Below are the density of states near the Fermi level and work function of 12 films with (100) faces. All values come from RPBE calculations run in SIESTA. Before these calculations, all structures had been relaxed with PBE.

```
crystal          crystal structure    film  DOS within 0.2 eV of the Fermi level (states/eV per atom)  work function (eV)
Hf3TiNb2N6(100)               C2/m   6.7 Å                                                        0.4                 2.0
HfSi(100)                     Pnma   3.4 Å                                                        0.8                 2.5
CaMnSi(100)                 P4/nmm   9.8 Å                                                        0.8                 2.7
Nb2CN(100)                    C2/m  20.0 Å                                                        0.4                 3.1
CoMo2S4(100)                  C2/m  11.3 Å                                                        0.6                 3.2
Ti2Mo2CN(100)                I-4m2   4.2 Å                                                        0.8                 3.3
FeCoNi(100)                   Imm2   6.2 Å                                                        1.1                 3.8
HfCoNiSi2(100)               I-4m2   3.7 Å                                                        0.6                 4.1
SiSn(100)                    I-4m2  10.7 Å                                                        0.4                 4.1
W4BO(100)                    I-4m2   8.7 Å                                                        0.5                 4.2
Ni2CuSn(100)                  Ama2   8.6 Å                                                        0.7                 4.4
Rh5Ir(100)                    C2/m   6.6 Å                                                        1.8                 4.6
```

The work function is largest for Rh5Ir(100) (4.6 eV) and smallest for Hf3TiNb2N6(100) (2.0 eV). The density of states near the Fermi level and the work function show no clear relation in this table.